For 10 point defects in crystals that contain phosphorus, the maximum gap near the Fermi level and maximum shift of a host atom below were calculated with GFN1-xTB in tblite.

```
crystal,crystal structure,defect,max. gap near the Fermi level (eV),max. shift of a host atom (Å)
B6AsP5,Cm,"As-on-P antisite (site 5 of 5), cell of 36 atoms",1.89,0.05
B5As2P3,R3m,"B interstitial, cell of 41 atoms",0.28,0.94
BP,Imm2,"B-on-P antisite, −1.2% biaxial strain in the (110) plane, cell of 32 atoms",1.66,0.22
B5AsP2N2,Cm,"P-on-B antisite (site 3 of 5), cell of 40 atoms",1.61,0.41
B3PN2,Cm,"B-on-P antisite (site 2 of 2), cell of 36 atoms",2.36,0.22
B2PN,R3m,"B interstitial, cell of 29 atoms",0.64,0.78
B3P2N,Imm2,"P-on-B antisite (next to 2 N), cell of 30 atoms",1.87,0.43
B5P4N,Cm,"B vacancy (site 3 of 5), cell of 29 atoms",1.92,0.39
AlB4P5,Cm,"B vacancy (site 3 of 4), cell of 29 atoms",1.24,0.36
AlB5P3N3,Cm,"N-on-P antisite (site 2 of 3), cell of 36 atoms",0.78,0.96
```

Crystals with a larger maximum shift of a host atom mostly have a smaller maximum gap near the Fermi level. The P-on-B antisite in B3P2N runs against this: its maximum shift of a host atom is larger than that of the B vacancy in AlB4P5 (0.43 Å against 0.36 Å), but its maximum gap near the Fermi level is larger (1.87 eV against 1.24 eV). The B vacancy in B5P4N and the B-on-P antisite in BP also deviate. The maximum shift of a host atom of the B vacancy in B5P4N is larger (0.39 Å against 0.22 Å), but its maximum gap near the Fermi level, 1.92 eV, is larger than the 1.66 eV of the B-on-P antisite in BP. The maximum gap near the Fermi level ranges from 0.28 eV for the B interstitial in B5As2P3 to 2.36 eV for the B-on-P antisite in B3PN2.